Here we list density and volume per atom for 10 crystals of space group Fm-3m. The calculations used SCAN and were run in VASP. Unlike the other values, the mean atomic mass does not come from the calculations. It is fixed by the formula. Not all of these crystals may be possible to make. Calculations of this kind do not show this. Some exist only on paper.

| crystal | density (g/cm³) | mean atomic mass (u) | volume per atom (Å³) |
|---|---|---|---|
| Rb2TeBr6 | 4.09 | 86.4 | 35.1 |
| SrCaTi2O6 | 4.54 | 31.9 | 11.7 |
| BaWF6 | 3.87 | 54.4 | 23.4 |
| Sr2TiSnO6 | 5.74 | 43.8 | 12.7 |
| Li3As | 2.84 | 23.9 | 14.0 |
| Rb2TeI6 | 4.39 | 117.8 | 44.6 |
| LaMg3 | 3.37 | 53.0 | 26.1 |
| Ca6SiSnN2 | 3.06 | 41.5 | 22.6 |
| LaCl3 | 4.55 | 61.3 | 22.4 |
| Rb2TeCl6 | 3.18 | 56.8 | 29.7 |

The largest volume per atom belongs to Rb2TeI6 (44.6 Å³). The smallest volume per atom belongs to SrCaTi2O6 (11.7 Å³). Sorting by mean atomic mass roughly sorts by volume per atom too. Crystals with a higher mean atomic mass mostly have a larger volume per atom.

Compare LaCl3 and LaMg3. LaCl3 has the higher mean atomic mass, 61.3 u against 53.0 u. But its volume per atom is smaller, 22.4 Å³ against 26.1 Å³. Series with one element going down a group: Rb2TeCl6 29.7 Å³, Rb2TeBr6 35.1 Å³, Rb2TeI6 44.6 Å³. Each step gives a higher value of volume per atom. Mean volume per atom: 36.5 Å³ for the 3 crystals that contain rubidium, 19.0 Å³ for the others.